For 6 crystals of space group P-43m, we calculated the mean nearest-neighbour distance, refractive index and effective electron mass with PBEsol in Quantum ESPRESSO, and the results are gathered in the table below.

| crystal | mean nearest-neighbour distance (Å) | long-wavelength refractive index | electron mass (mₑ) |
|---|---|---|---|
| K7LiS4 | 3.05 | 1.8 | 0.356 |
| K3Li5S4 | 2.71 | 1.9 | 0.373 |
| Be4SeS3 | 2.12 | 2.4 | 0.337 |
| Mg3HgSe4 | 2.58 | 2.5 | 0.132 |
| Be4Te3Se | 2.33 | 2.7 | 0.353 |
| TiSi3C4 | 1.91 | 3.3 | 0.447 |

There is a general tendency for the mean nearest-neighbour distance to be smaller in crystals whose refractive index is higher. Compare Mg3HgSe4 with Be4SeS3. Although the refractive index of Mg3HgSe4 (2.5) is higher than that of Be4SeS3 (2.4), the mean nearest-neighbour distance of Mg3HgSe4 (2.58 Å) is larger than that of Be4SeS3 (2.12 Å). The largest mean nearest-neighbour distance in the table belongs to K7LiS4 (3.05 Å). The smallest mean nearest-neighbour distance belongs to TiSi3C4 (1.91 Å).